Computed elastic constant C33, elastic constant C12 and volume per atom of crystals that contain silicon

We calculated the elastic constant C33, elastic constant C12 and volume per atom of 11 crystals that contain silicon with WC in SIESTA 5.4.2, and the table collects the results.

```
crystal,structure,C33 (GPa),C12 (GPa),volume per atom (Å³)
Cu2HgSiTe4,I-42m,66.25,45.79,28.0
ZnSiTe3,R3c,93.19,55.51,25.9
MgSiAs2,I-42d,67.29,44.57,23.8
Si3Sn,P-4m2,120.36,27.28,23.6
Li2HgSiSe4,I-42m,41.33,41.78,23.6
Cu2HgSiSe4,I-42m,83.84,69.50,22.3
ZnCu2SiS4,I-4,125.83,80.62,17.7
NbWSi,P-62m,341.89,172.65,15.3
WSi2,I4/mmm,546.07,118.10,13.5
MoSi2,P6_222,430.57,76.09,13.4
SiC,P6_3mc,544.52,109.30,10.5
```

The elastic constant C12 ranges from 27.28 GPa for Si3Sn to 172.65 GPa for NbWSi. Comparing any two crystals, the one with the higher elastic constant C12 usually has the higher elastic constant C33 too. The tendency does not hold for Cu2HgSiTe4 and Si3Sn. Although Cu2HgSiTe4 has the higher elastic constant C12, 45.79 GPa compared with 27.28 GPa, its elastic constant C33 of 66.25 GPa is lower than the 120.36 GPa of Si3Sn.